**Crystals of space group Immm and their minimum direct gap and mean nearest-neighbour distance**

The table lists 10 crystals of space group Immm. For each one it gives the minimum direct gap and mean nearest-neighbour distance. All values were calculated with PBE in GPAW.

\begin{tabular}{lrr}
\hline
crystal & minimum direct gap (eV) & mean nearest-neighbour distance (Å) \\
\hline
CsO & 1.722 & 2.243 \\
TiGe3O8 & 1.610 & 1.913 \\
Pb5Se2S3 & 0.393 & 3.012 \\
LiC & 3.569 & 1.732 \\
Rb2PtS2 & 1.766 & 2.809 \\
SiGe3O8 & 1.818 & 1.852 \\
Ti3GeO8 & 1.399 & 1.938 \\
YIn2N3 & 0.522 & 2.346 \\
InPS3 & 1.672 & 2.288 \\
HfSiGe2O8 & 2.007 & 1.871 \\
\hline
\end{tabular}

LiC has the smallest mean nearest-neighbour distance of all entries. Pb5Se2S3 has the largest mean nearest-neighbour distance. As a rule, a larger minimum direct gap comes with a smaller mean nearest-neighbour distance. There may be exceptions. Not all crystals follow it. Rb2PtS2 has a larger minimum direct gap than Ti3GeO8, 1.766 eV versus 1.399 eV. Its mean nearest-neighbour distance, however, is larger: 2.809 Å versus 1.938 Å. Likewise, CsO does not follow the trend when set against TiGe3O8. Its minimum direct gap is larger (1.722 eV versus 1.610 eV). But its mean nearest-neighbour distance is larger (2.243 Å versus 1.913 Å).